# Band gap and mean nearest-neighbour distance of films that contain scandium

Listed below are 10 films that contain scandium together with their band gap and mean nearest-neighbour distance. All values were calculated with PBEsol using VASP.

```
crystal            crystal structure                     film  band gap (eV)  mean nearest-neighbour distance (Å)
Sc3AlN4(11-20)                  R-3m                    4.7 Å           0.00                                2.072
LiScAg2(110)                       –  10 Å, Li at the surface           0.00                                2.792
Sc2GaInN4(110)                P4/mmm                    6.7 Å           0.00                                2.137
YSc2InN4(010)                   C2/m                    4.9 Å           0.00                                2.191
ScAlCdAg(110)                  F-43m                    9.4 Å           0.00                                2.834
CuScO2(10-10)                   R-3m                    5.5 Å           0.89                                1.822
Sc2InN3(010)                    Immm                    4.5 Å           1.42                                2.186
Sc2Al3InN6(10-10)               P31m                    4.9 Å           1.62                                1.900
ScAlSi2O7(001)                     –   9 Å, Sc at the surface           2.35                                1.659
ScGaO3(100)                     C2/m                    6.3 Å           3.65                                1.881
```

The mean nearest-neighbour distance of ScAlCdAg(110), 2.834 Å, is the largest value in the table. At the other end, 1.659 Å is obtained for ScAlSi2O7(001). Band gap and mean nearest-neighbour distance tend to run in opposite directions: where the band gap is larger, the mean nearest-neighbour distance is mostly smaller. This does not hold for every pair. Sc2InN3(010) has a larger band gap than Sc3AlN4(11-20) (1.42 eV against 0.00 eV), but a larger mean nearest-neighbour distance (2.186 Å against 2.072 Å). The tendency is also broken by Sc2Al3InN6(10-10) and CuScO2(10-10). With 1.62 eV, the band gap of Sc2Al3InN6(10-10) is larger than the 0.89 eV of CuScO2(10-10), whereas its mean nearest-neighbour distance of 1.900 Å is larger than the 1.822 Å of CuScO2(10-10).